**Shear modulus and formation energy for a set of crystals of three elements**

In UPET, we ran PET-OMat-S calculations on 12 crystals of three elements. The table holds the resulting shear modulus and formation energy.

| crystal | shear modulus (GPa) | formation energy (eV/atom) |
|---|---|---|
| Hf8C5N (C222) | 123.7 | -0.9884 |
| TaVN2 (P3m1) | 34.3 | -0.8389 |
| HfNbSi4 (Amm2) | 83.4 | -0.4826 |
| VRe3P4 (Pmm2) | 105.8 | -0.3911 |
| Ta2NbAl9 (C2/m) | 90.4 | -0.3539 |
| Mo3Si4Ge2 (C2/m) | 146.3 | -0.3446 |
| Ta2NbRu3 (P4/mmm) | 71.6 | -0.2788 |
| AlFe2Co3 (P-3m1) | 93.7 | -0.2497 |
| In4SbAs3 (Pmm2) | 22.9 | -0.1943 |
| Cu3TeSe (Pm) | 11.6 | -0.0655 |
| CoNiSi (half-Heusler) | 19.5 | -0.0545 |
| Pb4Se3S5 (Cm) | 13.4 | 0.0085 |

On the whole, the shear modulus falls as the formation energy rises: where the formation energy is higher, the shear modulus is mostly lower. Not every pair fits. Take Mo3Si4Ge2 (formation energy -0.3446 eV/atom, shear modulus 146.3 GPa) and TaVN2 (formation energy -0.8389 eV/atom, shear modulus 34.3 GPa): Mo3Si4Ge2 has the higher formation energy, yet its shear modulus is higher.